### Computed lattice parameter a and density of states near the Fermi level for crystals of space group P3m1 that contain carbon

Below are 6 crystals of space group P3m1 that contain carbon with their lattice parameter a and density of states near the Fermi level, calculated with PBEsol using Quantum ESPRESSO 7.5.

```
crystal,a (Å),DOS within 0.2 eV of the Fermi level (states/eV per atom)
VWCO,2.9400,0.877
TaWCO,2.9952,0.773
NbWCO,3.0108,0.824
TaSi2C3,3.1629,0.398
SnC,3.5397,0.112
Si2Ge5C,3.7592,0.087
```

Crystals with a higher density of states near the Fermi level tend to have a smaller lattice parameter a. NbWCO and TaWCO go against this. NbWCO has the higher density of states near the Fermi level (0.824 states/eV per atom against 0.773 states/eV per atom), yet its lattice parameter a is larger (3.0108 Å against 2.9952 Å). Going down the group, the density of states near the Fermi level falls at each step: VWCO 0.877 states/eV per atom, NbWCO 0.824 states/eV per atom, TaWCO 0.773 states/eV per atom.